### Results for crystals of four elements: density and band gap

Collected below are the density and band gap of 9 crystals of four elements, obtained from vdW-DF3-opt2 calculations carried out with Quantum ESPRESSO 7.5.

```
crystal,structure,density (g/cm³),band gap (eV)
Co2CuPtO4,P2/m,9.1,0.00
AlCo2SiGe2,P-4m2,6.2,0.00
Al3Co4SiGe4,I-42m,6.1,0.00
CdAg2SnTe4,I-42m,5.9,0.00
CdAg2SiTe4,I-42m,5.8,0.16
Ga2In4As3P3,P3m1,5.0,0.00
ZnSiSbP,I2_12_12_1,4.4,0.40
ZnAlAsSe,R3m,4.4,1.22
Al3Ga2InP6,P3m1,3.4,1.00
```

Of the crystals listed, Co2CuPtO4 has the highest density, at 9.1 g/cm³, and Al3Ga2InP6 the lowest, at 3.4 g/cm³. Crystals with a higher density tend to have a smaller band gap. The tendency is not without exceptions. Thus CdAg2SiTe4 has a higher density than Ga2In4As3P3 (5.8 g/cm³ against 5.0 g/cm³), yet its band gap is larger: 0.16 eV compared with 0.00 eV. Averaged over the 3 crystals that contain cobalt, the density is 7.1 g/cm³, whereas the others average 4.8 g/cm³.